### Crystals that contain hydrogen and their band gap, formation energy and density

For 12 crystals that contain hydrogen, we compute the band gap, formation energy and density with PW91, using SIESTA, and collect the results in the table below. We obtain the mean atomic mass from the formula, not from the calculations.

| crystal | structure | mean atomic mass (u) | band gap (eV) | formation energy (eV/atom) | density (g/cm³) |
|---|---|---|---|---|---|
| Cs4TaBiH12 | P-3m1 | 51.87 | 0.000 | −0.0003 | 4.287 |
| BaH2 | Pnma | 46.45 | 2.892 | −0.6734 | 4.148 |
| InH2F | P4/mmm | 33.96 | 0.000 | −0.6841 | 3.565 |
| SrH2 | Pnma | 29.88 | 3.138 | −0.6989 | 3.308 |
| BaSrH3NO6 | P-6 | 28.16 | 2.653 | −1.6753 | 3.739 |
| Sr2H3NO6 | P-62m | 24.02 | 2.638 | −1.6892 | 3.469 |
| GaH2F | P4/mmm | 22.68 | 0.000 | −0.7365 | 3.137 |
| ZnH2SO5 | P-1 | 19.94 | 4.386 | −1.3623 | 3.338 |
| ZnCuH4S2O10 | P-1 | 19.84 | 0.519 | −1.2224 | 3.259 |
| Li4H3IO3 | P2_1/m | 18.70 | 4.422 | −1.6652 | 2.232 |
| Li4H3BrO3 | P2_1/m | 14.43 | 4.632 | −1.7143 | 1.920 |
| Li4H3ClO3 | P2_1/m | 10.38 | 4.719 | −1.7513 | 1.495 |

Here only one element changes, each time to the one below it in the same group, and the band gap drops every time (Li4H3ClO3 4.719 eV, Li4H3BrO3 4.632 eV, Li4H3IO3 4.422 eV). As a rule, the table shows a lower mean atomic mass for crystals whose band gap is larger. The trend breaks for BaH2 and GaH2F. Although the band gap of BaH2 is larger (2.892 eV, compared with 0.000 eV for GaH2F), the mean atomic mass of BaH2 is higher (46.45 u, compared with 22.68 u). Taking the 3 crystals that contain lithium as one group, we obtain a mean band gap of 4.591 eV. The other crystals give 1.803 eV.

Whether all of these crystals can be made is a question these calculations do not answer, and some of them exist only on paper.